# Table of density of states near the Fermi level and maximum atomic spin moment for crystals that contain manganese

This table gives density of states near the Fermi level and maximum atomic spin moment for 14 crystals that contain manganese. The values are not measured. They were calculated with PBEsol, using GPAW 26.7.0. The mean atomic mass in the table is not a result of the calculations. It follows directly from the chemical formula.

```
crystal	structure	DOS within 0.2 eV of the Fermi level (states/eV per atom)	mean atomic mass (u)	max. spin moment of an atom (μB)
MnCoNi3Pt3	P4mm	1.243	109	3.275
MnW2Si	Heusler	0.953	113	1.732
CaMn2S3	P-3m1	0.456	41	4.112
Mn2NF	R-3m	0.735	36	1.839
MnWSn	P6_3/mmc	0.805	119	2.492
Mn2Ag2SbAs	P4mm	0.372	87	3.522
MnFeCo2Ni4	P-4m2	1.035	58	2.748
Mn2NCl	P3m1	0.789	40	2.839
Mn2Co2N	P4/mmm	1.350	48	1.728
Mn2CoNi	P2/m	1.570	57	1.493
CaTiMn4Si4	C2/m	0.566	42	1.823
MnNiAs	Pmm2	0.531	63	2.829
BaYMn2O5	P4/mmm	0.300	46	3.414
La2MnAlO6	C2/m	0.159	46	3.460
```

The table shows a tendency for the maximum atomic spin moment to decrease as the density of states near the Fermi level increases. Some crystals do not fit this tendency. MnCoNi3Pt3 and CaTiMn4Si4 do not follow this tendency. MnCoNi3Pt3 has the higher density of states near the Fermi level (1.243 states/eV per atom against 0.566 states/eV per atom), but its maximum atomic spin moment is larger (3.275 μB against 1.823 μB). Among these crystals, the maximum atomic spin moment ranges from 1.493 μB for Mn2CoNi to 4.112 μB for CaMn2S3.